Table of electron affinity, band gap and ionisation energy for films with (001) faces that contain oxygen

Entries: 16 films with (001) faces that contain oxygen. For each, electron affinity, band gap and ionisation energy as calculated with HSE06@PBE (GPAW). Input structures: relaxed with r2SCAN.

<table>
<tr><th>crystal</th><th>crystal structure</th><th>film</th><th>electron affinity (eV)</th><th>band gap (eV)</th><th>ionisation energy (eV)</th></tr>
<tr><td>BeO(001)</td><td>P4_2/mnm</td><td>13.4 Å</td><td>1.191</td><td>7.1</td><td>8.32</td></tr>
<tr><td>ZrHfO4(001)</td><td>P-42_1m</td><td>12.9 Å</td><td>1.406</td><td>5.5</td><td>6.93</td></tr>
<tr><td>Na2Be2O3(001)</td><td>P2_1/c</td><td>7.4 Å</td><td>1.435</td><td>4.5</td><td>5.96</td></tr>
<tr><td>MgO(001)</td><td>rock salt</td><td>6.3 Å</td><td>1.436</td><td>5.1</td><td>6.50</td></tr>
<tr><td>BaTeO3(001)</td><td>P2_1/m</td><td>20.3 Å</td><td>2.123</td><td>3.8</td><td>5.96</td></tr>
<tr><td>HfO2(001)</td><td>P2_1/c</td><td>10.5 Å</td><td>2.375</td><td>6.1</td><td>8.43</td></tr>
<tr><td>ZrO2(001)</td><td>P2_1/c</td><td>7.8 Å</td><td>2.578</td><td>5.8</td><td>8.35</td></tr>
<tr><td>BiPO4(001)</td><td>Cmcm</td><td>7.2 Å</td><td>2.639</td><td>5.5</td><td>8.17</td></tr>
<tr><td>NaSbO2(001)</td><td>C2/c</td><td>6.6 Å</td><td>2.856</td><td>2.7</td><td>5.52</td></tr>
<tr><td>TaInO4(001)</td><td>P2/c</td><td>10.4 Å</td><td>3.486</td><td>4.5</td><td>7.99</td></tr>
<tr><td>NaReO4(001)</td><td>I4_1/a</td><td>8.7 Å</td><td>4.021</td><td>5.2</td><td>9.25</td></tr>
<tr><td>HfSnO4(001)</td><td>P2_1/m</td><td>13.6 Å</td><td>4.030</td><td>3.9</td><td>7.88</td></tr>
<tr><td>Ta2O5(001)</td><td>C2/c</td><td>8.0 Å</td><td>4.643</td><td>4.8</td><td>9.49</td></tr>
<tr><td>AgReO4(001)</td><td>I4_1/a</td><td>8.5 Å</td><td>4.753</td><td>3.7</td><td>8.47</td></tr>
<tr><td>SnO2(001)</td><td>Fd-3m</td><td>6.7 Å</td><td>4.845</td><td>2.7</td><td>7.54</td></tr>
<tr><td>Ag2CO3(001)</td><td>P2_1/m</td><td>14.8 Å</td><td>5.264</td><td>2.1</td><td>7.39</td></tr>
</table>

Of all entries, BeO(001) has the largest band gap and Ag2CO3(001) the smallest (7.1 eV and 2.1 eV). Crystals with a larger electron affinity mostly have a smaller band gap. Exception: NaReO4(001) has the larger electron affinity (4.021 eV vs 2.123 eV for BaTeO3(001)), but its band gap is larger (5.2 eV vs 3.8 eV). Another exception: the electron affinity of BiPO4(001) is larger than that of Na2Be2O3(001) (2.639 eV vs. 1.435 eV), yet the band gap of BiPO4(001) is larger (5.5 eV vs. 4.5 eV).